## Crystals that contain lithium: band gaps

This table holds calculated band gaps for 10 crystals that contain lithium. The method was r2SCAN, and the program was GPAW 26.7.0. All calculations use structures relaxed with PBE. The mean atomic masses are fixed by the formulas and were not calculated.

| crystal | structure | mean atomic mass (u) | band gap (eV) |
|---|---|---|---|
| LiBC | P6_3/mmc | 10 | 1.120 |
| LiCoAs | P4/nmm | 47 | 0.000 |
| LiGaSe2 | R3m | 59 | 0.246 |
| LiCdAs | half-Heusler | 65 | 0.308 |
| LiBC5 | Amm2 | 11 | 0.000 |
| Li2ICl | R-3m | 44 | 4.055 |
| CsLi2I3 | Immm | 88 | 4.357 |
| Li2VSe2 | P-4m2 | 45 | 0.000 |
| LiAl3 | I4/mmm | 22 | 0.000 |
| LiTlAg2 | I4/mmm | 107 | 0.000 |

Mean atomic mass and band gap show no clear relation in this table.